**Data for titanium vacancies: maximum gap near the Fermi level, defect formation energy and maximum atomic spin moment**

The table below lists the maximum gap near the Fermi level, defect formation energy and maximum atomic spin moment of 16 titanium vacancies, as I calculated them with PBEsol in VASP 6.6.1.

```
crystal     crystal structure                                                                  defect  max. gap near the Fermi level (eV)  defect formation energy (eV)  max. spin moment of an atom (μB)
TiSiO4                  F-43m                                            Ti vacancy, cell of 23 atoms                               2.846                        17.327                              0.66
HfTi3O8                  C222                              Ti vacancy (site 1 of 2), cell of 35 atoms                               2.133                        15.825                              0.70
ZrTi3O8                  C222                              Ti vacancy (site 2 of 2), cell of 35 atoms                               2.109                        15.607                              0.77
MgTiO3                    R-3                                            Ti vacancy, cell of 39 atoms                               2.726                        15.422                              0.57
SrTiO3                   Amm2                                            Ti vacancy, cell of 29 atoms                               2.313                        15.399                              0.41
TiCd2SnO6                  R3                                            Ti vacancy, cell of 39 atoms                               1.769                        15.138                              0.41
Sr2TiO4                  Immm  Ti vacancy, −0.75% biaxial strain in the (100) plane, cell of 34 atoms                               2.555                        15.129                              0.51
Ti3PbO8                  Cmmm                              Ti vacancy (site 1 of 2), cell of 23 atoms                               1.117                        15.065                              0.51
LiTi2InO6                  R3                              Ti vacancy (site 1 of 2), cell of 39 atoms                               2.588                        15.045                              0.57
La2Ti2SiO9               C2/m                              Ti vacancy (site 1 of 2), cell of 27 atoms                               2.618                        15.033                              0.54
Ba2SrTi3O9               Amm2                              Ti vacancy (site 1 of 3), cell of 29 atoms                               2.393                        14.878                              0.37
Ba2TiO4                I4/mmm                                            Ti vacancy, cell of 34 atoms                               2.596                        14.156                              0.48
TiSiC2                    R3m                                            Ti vacancy, cell of 27 atoms                               0.301                         7.736                              0.34
Li5TiP3                  C2/c                                            Ti vacancy, cell of 35 atoms                               0.898                         5.949                              0.31
TiCoAs           half-Heusler                                            Ti vacancy, cell of 23 atoms                               0.576                         4.261                              0.51
TiRuTe           half-Heusler                                            Ti vacancy, cell of 23 atoms                               0.214                         3.463                              0.26
```

No crystal here has a maximum atomic spin moment above that of the Ti vacancy in ZrTi3O8 (0.77 μB) or below that of the Ti vacancy in TiRuTe (0.26 μB). In most pairs of crystals, the one with the larger maximum atomic spin moment also has the higher defect formation energy. I note the Ti vacancy in La2Ti2SiO9 and the Ti vacancy in SrTiO3 as one departure from the rule. The maximum atomic spin moment of the Ti vacancy in La2Ti2SiO9 (0.54 μB) is larger than that of the Ti vacancy in SrTiO3 (0.41 μB), and still its defect formation energy, 15.033 eV, is lower than 15.399 eV. The defects carry no charge, and each energy assumes that atoms are exchanged with the pure elements.